For 15 crystals that contain tin, the band gaps were calculated with PBE+D3 in GPAW and are given below. All calculations start from structures previously relaxed with r2SCAN. The column for mean atomic mass is derived from the formula alone.

| crystal | structure | band gap (eV) | mean atomic mass (u) |
|---|---|---|---|
| Si2GeSnO8 | Immm | 2.604 | 31.3 |
| ZnSnSbAs | P-4 | 0.000 | 95.2 |
| MgSnO2 | P4_2mc | 1.069 | 43.8 |
| Zn3Sn | I4/mmm | 0.000 | 78.7 |
| MgSnO2 | Imma | 1.775 | 43.8 |
| Si4Ge3SnC2 | Cm | 0.000 | 47.3 |
| BeCdSn2P4 | I-4 | 0.859 | 60.3 |
| SnSiO4 | Pmma | 2.385 | 35.1 |
| CsSnI2Br | P4/mmm | 0.335 | 117.1 |
| Ge15Sn | P3m1 | 0.000 | 75.5 |
| ZnSnSb2 | I-42d | 0.000 | 106.9 |
| ZnSnAs2 | I-42d | 0.000 | 83.5 |
| MgSnAs2 | I-42d | 0.546 | 73.2 |
| In3CuAg2Sn2 | Pm | 0.000 | 107.6 |
| SnS2 | Fd-3m | 1.250 | 60.9 |

The 4 crystals that contain oxygen have a mean band gap of 1.958 eV. For the others, the mean is 0.272 eV. Crystals with a higher mean atomic mass tend to have a smaller band gap. Compare CsSnI2Br and Zn3Sn: mean atomic mass 117.1 u and 78.7 u, band gap 0.335 eV and 0.000 eV. Despite the higher mean atomic mass, CsSnI2Br has the larger band gap.